Results for crystals with the fluorite structure: Fermi velocity, lattice parameter a, maximum zone-centre phonon frequency without LO shift and density of states near the Fermi level

This table holds Fermi velocity, lattice parameter a, maximum zone-centre phonon frequency without LO shift and density of states near the Fermi level for 10 crystals with the fluorite structure. The values come from PBEsol calculations run in VASP.

\begin{tabular}{lrrrr}
\hline
crystal & mean Fermi velocity (×10⁵ m/s) & a (Å) & max. phonon at Γ, no LO shift (cm⁻¹) & DOS within 0.2 eV of the Fermi level (states/eV per atom) \\
\hline
ScH2 & 5.66 & 4.73 & 1210 & 0.23 \\
ZrH2 & 2.61 & 4.76 & 1229 & 0.46 \\
LuH2 & 7.21 & 4.96 & 1206 & 0.19 \\
YH2 & 6.32 & 5.15 & 1120 & 0.23 \\
LaH2 & 5.12 & 5.59 & 964 & 0.31 \\
NiGe2 & 8.01 & 5.67 & 208 & 0.37 \\
AcH2 & 5.70 & 5.84 & 947 & 0.30 \\
RuGe2 & 4.59 & 5.86 & 167 & 0.80 \\
CoAg2 & 1.64 & 5.90 & 213 & 1.75 \\
GePb2 & 7.91 & 7.08 & 112 & 0.29 \\
\hline
\end{tabular}

Crystals with a larger lattice parameter a mostly have a lower maximum zone-centre phonon frequency without LO shift. The tendency does not hold for ZrH2 and ScH2. The lattice parameter a of ZrH2 is larger, at 4.76 Å against 4.73 Å, but its maximum zone-centre phonon frequency without LO shift is higher: 1229 cm⁻¹ against 1210 cm⁻¹. AcH2 and CoAg2 have nearly the same lattice parameter a (5.84 Å and 5.90 Å) but clearly different maximum zone-centre phonon frequencies without LO shift: 947 cm⁻¹ and 213 cm⁻¹.